## Computed net spin moment per atom, density and formation energy for crystals that contain ruthenium

For 10 crystals that contain ruthenium, we calculate the net spin moment per atom, density and formation energy with PBE, running the calculations in VASP, and collect the results in the table below.

```
crystal              net moment per atom (μB)  density (g/cm³)  formation energy (eV/atom)
Sr2RuO4 (I4/mmm)                          0.0            5.806                      -2.115
ScAl2RuO6 (R3)                            0.1            4.887                      -2.457
Fe2CoRu (P4/mmm)                          2.0            9.127                       0.086
SrCu3Ru4O12 (Im-3)                        0.2            6.878                      -1.087
Co3Cu2Ru (P3m1)                           0.7            9.442                       0.120
Fe2NiRu (P4/mmm)                          1.7            9.141                       0.141
BaSr2Ru3O9 (P4/mmm)                       0.4            6.612                      -1.768
Ba2TaRuO6 (Fm-3m)                         0.1            7.986                      -2.491
CaRu2PbO6 (P4/mmm)                        0.4            7.323                      -1.320
BaZrRuPbO6 (P4mm)                         0.2            7.463                      -2.104
```

Co3Cu2Ru has the highest density in the table, 9.442 g/cm³, while ScAl2RuO6 has the lowest, 4.887 g/cm³. Where the net spin moment per atom is larger, the density tends to be higher too. Compare BaSr2Ru3O9 with Ba2TaRuO6. The net spin moment per atom is larger for BaSr2Ru3O9, 0.4 μB against 0.1 μB, and still the density of BaSr2Ru3O9 is lower: 6.612 g/cm³ against 7.986 g/cm³. Among the crystals, 7 contain oxygen. Their mean density is 6.708 g/cm³, against 9.237 g/cm³ for all the others.